**Density of states near the Fermi level, distance to the site's neighbours and change in volume per atom of point defects in crystals that contain nitrogen from calculation**

For 9 point defects in crystals that contain nitrogen I calculated the density of states near the Fermi level, distance to the site's neighbours and change in volume per atom with PBEsol, running the calculations in VASP. The results are in the table that follows.

```
crystal    crystal structure                      defect  DOS within 0.4 eV of the Fermi level (states/eV per atom)  mean distance to neighbours (Å)  change in volume (%)
Ti6CN5                  P2/m                       20% P                                                       0.42                           2.3509                  9.75
HfTi6N7               I4/mmm                     7.14% S                                                       0.38                           2.4926                  5.80
ZrHfN2                 P-6m2                    12.5% Se                                                       0.29                           2.5027                  8.57
ZrHf5N6                 P2/m                     8.33% C                                                       0.28                           2.2426                  0.67
Hf3CN2                 P-3m1                       25% B                                                       0.28                           2.3432                  3.13
ZrHf3C2N2             I4/mmm   S-doped, cell of 32 atoms                                                       0.22                           2.4511                  2.81
ScN                rock salt  Ta-doped, cell of 32 atoms                                                       0.11                           2.1517                 -0.98
TaN                  WC type  Sb-doped, cell of 36 atoms                                                       0.06                           2.3721                  1.27
B4AsN3                  P3m1                     8.33% C                                                       0.06                           1.6166                  1.99
```

If I take the 5 crystals that contain hafnium, their densities of states near the Fermi level average 0.29 states/eV per atom. For the rest of the table the average is 0.16 states/eV per atom. As a tendency, the density of states near the Fermi level and the change in volume per atom rise together in this table. The tendency does not hold for ZrHf5N6 with 8.33% C and B4AsN3 with 8.33% C. The density of states near the Fermi level of ZrHf5N6 with 8.33% C is 0.28 states/eV per atom and that of B4AsN3 with 8.33% C is 0.06 states/eV per atom, but the change in volume per atom of ZrHf5N6 with 8.33% C, 0.67 %, is smaller than the 1.99 % of B4AsN3 with 8.33% C.